**The transverse speed of sound, minimum optical phonon frequency and bulk modulus of crystals of space group C2**

The table below lists the transverse speed of sound, minimum optical phonon frequency and bulk modulus of 10 crystals of space group C2, all calculated at the PBEsol level with VASP.

\begin{tabular}{lrrr}
\hline
crystal & transverse speed of sound (km/s) & min. optical phonon at Γ (cm⁻¹) & bulk modulus (GPa) \\
\hline
B3SbO6 & 3.03 & 133.9 & 50.85 \\
LuScSi2O7 & 3.73 & 123.2 & 160.21 \\
TiGe2O6 & 2.07 & 89.1 & 20.17 \\
Ga2In3P5 & 2.92 & 80.1 & 71.75 \\
Sn2CO6 & 1.67 & 75.9 & 36.43 \\
LaYSi2O7 & 3.22 & 68.2 & 127.66 \\
Al2Cu2TeS3 & 2.76 & 67.8 & 79.90 \\
Al8Sb4As3P & 2.96 & 55.8 & 63.77 \\
HfTiSe2S2 & 1.30 & 45.8 & 12.78 \\
Zn2Cd2Te3Se & 1.81 & 41.4 & 48.53 \\
\hline
\end{tabular}

Taken as a whole, the table shows the transverse speed of sound increasing with the bulk modulus, albeit not in every case. Compare Al2Cu2TeS3 with B3SbO6: the bulk modulus is higher for Al2Cu2TeS3 (79.90 GPa, against 50.85 GPa), whereas the transverse speed of sound is lower (2.76 km/s, against 3.03 km/s). The transverse speed of sound ranges from 1.30 km/s for HfTiSe2S2 to 3.73 km/s for LuScSi2O7. It should be borne in mind that such calculations say nothing about whether every one of these crystals can be synthesised. Some are purely hypothetical.